# Table of mean nearest-neighbour distance, density of states near the Fermi level and work function for films with (0001) faces

We calculated the mean nearest-neighbour distance, density of states near the Fermi level and work function of 13 films with (0001) faces with AM05, using SIESTA 5.4.2, and collected the results in this table.

| crystal | crystal structure | film | mean nearest-neighbour distance (Å) | DOS within 0.2 eV of the Fermi level (states/eV per atom) | work function (eV) |
|---|---|---|---|---|---|
| La(0001) | P6_3/mmc | 15.2 Å | 3.594 | 1.4 | 2.29 |
| NaBi3(0001) | P6_3/mmc | 11.2 Å | 3.382 | 0.6 | 3.47 |
| Li2Mg(0001) | – | 15 Å, Mg at the surface | 3.049 | 0.5 | 3.35 |
| Li(0001) | – | 15 Å, Li at the surface | 2.998 | 0.5 | 2.65 |
| Zr3Al(0001) | P6_3/mmc | 5.0 Å | 2.906 | 1.8 | 3.57 |
| Li2Mn(0001) | – | 15 Å, Mn at the surface | 2.881 | 0.7 | 3.42 |
| Li2Ag(0001) | – | 15 Å, Ag at the surface | 2.825 | 0.4 | 3.82 |
| LiAu2Hg(0001) | – | 7 Å, Au at the surface | 2.784 | 0.3 | 4.17 |
| InCu6Sn(0001) | – | 8 Å, In at the surface | 2.592 | 0.4 | 4.45 |
| Cu6SnSb(0001) | – | 8 Å, Sb at the surface | 2.587 | 0.4 | 4.32 |
| AlCu6Sn(0001) | – | 8 Å, Al at the surface | 2.580 | 0.5 | 4.65 |
| Al3Ni2(0001) | R-3m | 9.9 Å | 2.490 | 0.5 | 4.07 |
| Ti2O3(0001) | R-3c | 7.0 Å | 1.915 | 1.2 | 2.56 |

The highest density of states near the Fermi level in the table belongs to Zr3Al(0001), at 1.8 states/eV per atom, and the lowest density of states near the Fermi level belongs to LiAu2Hg(0001), at 0.3 states/eV per atom. There is a general tendency here: the density of states near the Fermi level is mostly lower where the work function is larger. Zr3Al(0001) and Li(0001) go against the trend. With 3.57 eV against 2.65 eV, Zr3Al(0001) has the larger work function, yet its density of states near the Fermi level of 1.8 states/eV per atom is higher than the 0.5 states/eV per atom of Li(0001).